For 17 crystals of space group C2 that contain phosphorus, we calculated the transverse speed of sound and bulk modulus with PBEsol, using the unnamed plane-wave code. The results are given below. No calculation enters the mean atomic mass, which is fixed by the chemical formula.

| crystal | transverse speed of sound (km/s) | mean atomic mass (u) | bulk modulus (GPa) |
|---|---|---|---|
| Cd2As3P | 1.992 | 80 | 46 |
| GaPSe2S2 | 2.016 | 54 | 23 |
| Cd2AsP3 | 2.313 | 65 | 51 |
| AlGa2In3Sb4P2 | 2.327 | 88 | 54 |
| Cd2Sn2AsP3 | 2.369 | 79 | 62 |
| Zn2Ge2Sb3P | 2.447 | 84 | 58 |
| Ga3AsP2O12 | 2.566 | 30 | 36 |
| Mg2Ge2As3P | 2.582 | 56 | 59 |
| Ga4Cu2P2Se3S | 2.736 | 61 | 78 |
| Cd2Si2AsP3 | 2.972 | 56 | 79 |
| AlGaP2O8 | 3.061 | 24 | 14 |
| Al2Ga4As3P3 | 3.306 | 54 | 78 |
| Mg2Si2AsP3 | 3.387 | 34 | 72 |
| Al4GaInAs2P4 | 3.403 | 47 | 78 |
| Al2Ga3InP6 | 3.524 | 47 | 82 |
| Zn3Si2GeP6 | 3.759 | 43 | 90 |
| Al2Ga4P5N | 3.808 | 42 | 96 |

The bulk modulus mostly increases together with the transverse speed of sound. AlGaP2O8 departs from this trend. Its transverse speed of sound is higher than that of Cd2Sn2AsP3 (3.061 km/s against 2.369 km/s), yet its bulk modulus is lower (14 GPa against 62 GPa). A second exception is found for Ga3AsP2O12 and AlGa2In3Sb4P2. Ga3AsP2O12 has the higher transverse speed of sound of the two (2.566 km/s against 2.327 km/s), yet its bulk modulus is lower than that of AlGa2In3Sb4P2 (36 GPa against 54 GPa).